Using PW91 in VASP 6.6.1, we obtained the mean nearest-neighbour distance and density of states near the Fermi level of 7 crystals of two elements. The table shows them. The mean atomic mass comes from the chemical formula, not from the calculations.

| crystal | structure | mean nearest-neighbour distance (Å) | DOS within 0.2 eV of the Fermi level (states/eV per atom) | mean atomic mass (u) |
|---|---|---|---|---|
| NbMo | Cmmm | 2.7915 | 0.6 | 94.43 |
| NbW | Cmmm | 2.8016 | 0.6 | 138.37 |
| LiAl | Fd-3m | 2.7569 | 0.2 | 16.96 |
| TiPt | CsCl type | 2.7560 | 1.4 | 121.47 |
| GeSn | rock salt | 2.9049 | 0.6 | 95.67 |
| HfPt | CsCl type | 2.8874 | 0.8 | 186.79 |
| InBi | rock salt | 3.1657 | 0.7 | 161.90 |

For density of states near the Fermi level, TiPt stands at the top with 1.4 states/eV per atom. LiAl stands at the bottom with 0.2 states/eV per atom. Crystals with a higher mean atomic mass tend to have a higher density of states near the Fermi level. An exception is InBi. Its mean atomic mass of 161.90 u is higher than the 121.47 u of TiPt. Its density of states near the Fermi level of 0.7 states/eV per atom is lower than the 1.4 states/eV per atom of TiPt.